The following table collects the ionisation energy, band gap and electron affinity for 12 films that contain tellurium. Every entry comes from a calculation with r2SCAN in VASP. The atomic positions and cell shapes were taken from a relaxation with PBEsol.

```
crystal            crystal structure                     film  ionisation energy (eV)  band gap (eV)  electron affinity (eV)
Sn2Sb2Te4Se(010)                  Cm                    6.1 Å                   4.271          0.581                    3.69
Pb3Te2S(100)                  I4/mmm                   11.1 Å                   4.532          0.223                    4.31
PbTe(110)                  rock salt                   11.5 Å                   4.621          0.451                    4.17
Sc2GeTe3Se(100)                 Imm2                    8.6 Å                   4.652          0.554                    4.10
IrSbTe(100)                   Pca2_1                   16.0 Å                   4.965          0.393                    4.57
Pb2TeS(11-20)                   R-3m                    4.4 Å                   4.981          1.787                    3.19
Zn3Hg3Te2Se4(100)                  –  11 Å, Te at the surface                   5.026          0.790                    4.24
LiBiTeSe(100)                 Pmn2_1                    8.9 Å                   5.141          0.974                    4.17
HgCdTe2(11-20)                  P3m1                    9.2 Å                   5.420          1.516                    3.90
YAgTe2(100)                  P-42_1m                   13.8 Å                   5.588          1.131                    4.46
In2Te5(100)                     I4/m                   12.0 Å                   5.607          1.217                    4.39
MgCdTeS(11-20)                   R3m                    4.3 Å                   6.261          3.034                    3.23
```

If we sort by ionisation energy, MgCdTeS(11-20) comes out on top with 6.261 eV and Sn2Sb2Te4Se(010) ends up last with 4.271 eV. In most rows, the band gap is larger when the ionisation energy is higher. This is a tendency rather than a strict rule. A departure from this is found for IrSbTe(100) and Sn2Sb2Te4Se(010). Although the ionisation energy of IrSbTe(100) is higher (4.965 eV versus 4.271 eV), its band gap is smaller (0.393 eV versus 0.581 eV). Splitting the table helps here. The 3 crystals that contain lead average 4.711 eV in ionisation energy, while the rest average 5.215 eV. Compare IrSbTe(100) and Pb2TeS(11-20). Their ionisation energy is nearly the same (4.965 eV and 4.981 eV), but their band gap differs clearly: 0.393 eV against 1.787 eV.